## The change in volume per atom and distance to the site's neighbours of point defects in crystals that contain silicon

In this example, UPET 0.3.1 and PET-OMat-S+D3(BJ) were used to calculate the change in volume per atom and distance to the site's neighbours for 7 point defects in crystals that contain silicon, and the results are collected in the table below.

```
crystal,crystal structure,defect,change in volume (%),mean distance to neighbours (Å)
MgSiN2,I-42d,25% Al,3.4,1.87
Y2Si2O7,P2_1/m,"Ga-doped, cell of 44 atoms",0.9,1.84
Mg2SiSnO6,R3,"Al-doped, cell of 70 atoms",0.9,1.93
Si3SnO8,C2/m,4.17% N,0.5,1.90
Si3N4,I-43d,16.7% Al,3.3,1.84
Si3Bi2O9,P6_3/m,"Pb-doped, cell of 28 atoms",0.9,2.27
BaAlSiH,P3m1,"Ge-doped, +0.5% biaxial strain in the (0001) plane, cell of 36 atoms",-0.2,1.71
```

The largest distance to the site's neighbours belongs to Pb-doped Si3Bi2O9, at 2.27 Å. At the other end sits Ge-doped BaAlSiH, whose distance to the site's neighbours of 1.71 Å is the smallest in the table. It is worth checking whether change in volume per atom and distance to the site's neighbours are related. For these crystals, no clear link can be seen. On average, the distance to the site's neighbours is 1.98 Å for the 4 crystals that contain oxygen and 1.81 Å for the remaining ones.